What follows is a table of 12 films that contain sodium together with their ionisation energy, electron affinity and minimum direct gap, each value calculated with LDA in CP2K. Structural relaxation was carried out earlier with PBEsol, and the relaxed structures served as input for these calculations.

| crystal | crystal structure | film | ionisation energy (eV) | electron affinity (eV) | minimum direct gap (eV) |
|---|---|---|---|---|---|
| NaTlGeF6(110) | F-43m | 8.8 Å | 7.9 | 2.82 | 5.2 |
| NaN3(100) | C2/m | 8.9 Å | 5.8 | 1.80 | 4.2 |
| NaC(110) | I4_1/acd | 11.9 Å | 5.1 | 1.95 | 3.2 |
| NaSc2AgO4(010) | C2/m | 6.4 Å | 5.1 | 2.41 | 2.7 |
| NaScSi2O6(001) | C2/c | 5.1 Å | 6.2 | 3.60 | 2.6 |
| Na3VO4(100) | I-42m | 12.5 Å | 5.5 | 3.30 | 2.2 |
| Na3PS4(001) | I-43m | 17.3 Å | 5.8 | 3.66 | 2.1 |
| NaBS2(110) | P2_1/c | 8.5 Å | 5.2 | 3.19 | 2.0 |
| NaSbTe2(11-20) | R-3m | 8.7 Å | 4.8 | 4.01 | 1.0 |
| NaBiTe2(11-20) | R3m | 5.2 Å | 5.5 | 4.54 | 1.0 |
| NaLaCd4P4(100) | P2/m | 7.0 Å | 4.6 | 3.70 | 0.9 |
| Na6BiSb(11-20) | P-6m2 | 5.4 Å | 3.2 | 2.75 | 0.4 |

Of the crystals in the table, NaTlGeF6(110) has the largest minimum direct gap, at 5.2 eV, and Na6BiSb(11-20) the smallest minimum direct gap, at 0.4 eV. The two properties tend to move together: where the ionisation energy is higher, the minimum direct gap is usually larger too. The comparison between Na3PS4(001) and NaC(110) departs from this pattern, since Na3PS4(001) has the higher ionisation energy, 5.8 eV against 5.1 eV, while its minimum direct gap is smaller, 2.1 eV against 3.2 eV. The comparison of NaBiTe2(11-20) with NaSc2AgO4(010) gives another exception. Although the ionisation energy of NaBiTe2(11-20) is higher at 5.5 eV, against 5.1 eV for NaSc2AgO4(010), its minimum direct gap of 1.0 eV is smaller than the 2.7 eV found for NaSc2AgO4(010).